Results for crystals that contain oxygen: minimum direct gaps

Below are the minimum direct gaps of 12 crystals that contain oxygen. They were calculated, not measured. The method was PW91, and the program was SIESTA. Structures were not relaxed in this step. They had been relaxed beforehand with PBE. The mean atomic mass is not a result of the calculations. It follows from the formula.

| crystal | mean atomic mass (u) | minimum direct gap (eV) |
|---|---|---|
| Mg5ZnO6 (C2/m) | 23.57 | 3.8 |
| LaSc2AlO6 (R3) | 35.18 | 4.3 |
| Zr2HfSiO8 (Amm2) | 43.08 | 3.5 |
| SrZrO3 (cubic perovskite) | 45.37 | 3.6 |
| SrZrO3 (Imma) | 45.37 | 3.6 |
| AlInCdO4 (R3m) | 45.46 | 1.0 |
| Zr2HfGeO8 (Amm2) | 46.80 | 2.3 |
| Zr3HfO8 (Amm2) | 48.35 | 4.1 |
| Fe2SnPbO6 (R3) | 53.36 | 0.6 |
| HfSn3O8 (Pm) | 55.22 | 2.2 |
| SrLa2SnO6 (R32) | 58.01 | 1.7 |
| HfFe2PbO6 (R3) | 59.34 | 1.1 |

Sorted by minimum direct gap, the table starts with Fe2SnPbO6 at 0.6 eV. It ends with LaSc2AlO6 at 4.3 eV. Where the mean atomic mass is higher, the minimum direct gap is mostly smaller. An exception appears with Zr3HfO8 and Zr2HfSiO8. With 48.35 u, Zr3HfO8 has the higher mean atomic mass, while Zr2HfSiO8 has 43.08 u. The minimum direct gap of Zr3HfO8, 4.1 eV, is larger than the 3.5 eV of Zr2HfSiO8. HfSn3O8 and AlInCdO4 likewise contradict the tendency. Of the two, HfSn3O8 has the higher mean atomic mass (55.22 u versus 45.46 u). The minimum direct gap of HfSn3O8 (2.2 eV) is still larger than that of AlInCdO4 (1.0 eV). The 3 crystals that contain tin have a mean minimum direct gap of 1.5 eV. The others have a mean of 3.0 eV. SrZrO3 (cubic perovskite) and AlInCdO4 have nearly the same mean atomic mass, 45.37 u and 45.46 u. Their minimum direct gaps differ clearly, 3.6 eV against 1.0 eV.